### Electron affinity, band gap and ionisation energy calculated for films that contain cadmium

All values of electron affinity, band gap and ionisation energy in this table come from LDA calculations performed with VASP 6.6.1 on 10 films that contain cadmium.

| crystal | crystal structure | film | electron affinity (eV) | band gap (eV) | ionisation energy (eV) |
|---|---|---|---|---|---|
| Mg4CdO5(010) | Immm | 6.5 Å | 3.0 | 2.3 | 5.3 |
| SrCd2Sn3O9(0001) | – | 15 Å, Sr at the surface | 1.8 | 1.7 | 3.5 |
| Zn2CdTe3(11-20) | P3m1 | 6.5 Å | 4.0 | 1.4 | 5.4 |
| CdHgTeSe(11-20) | P3m1 | 6.6 Å | 4.4 | 1.2 | 5.7 |
| Cd3Se2S(10-10) | – | 11 Å, S at the surface | 4.8 | 1.2 | 6.0 |
| CdHgAsI(11-20) | R3m | 8.9 Å | 4.1 | 1.1 | 5.2 |
| CdSe(10-10) | – | 11 Å, Se at the surface | 4.7 | 1.1 | 5.8 |
| CdSnTe2(11-20) | R-3m | 4.3 Å | 4.3 | 0.7 | 5.0 |
| CdO(110) | zinc blende | 10.6 Å | 5.7 | 0.4 | 6.1 |
| BaCdTe2(110) | – | 10 Å, Cd at the surface | 5.5 | 0.4 | 5.9 |

Moving to entries with a larger band gap, one usually finds that the electron affinity is smaller. Compared with CdSnTe2(11-20), Cd3Se2S(10-10) has a larger band gap (1.2 eV vs. 0.7 eV) and still a larger electron affinity (4.8 eV vs. 4.3 eV), contrary to the trend.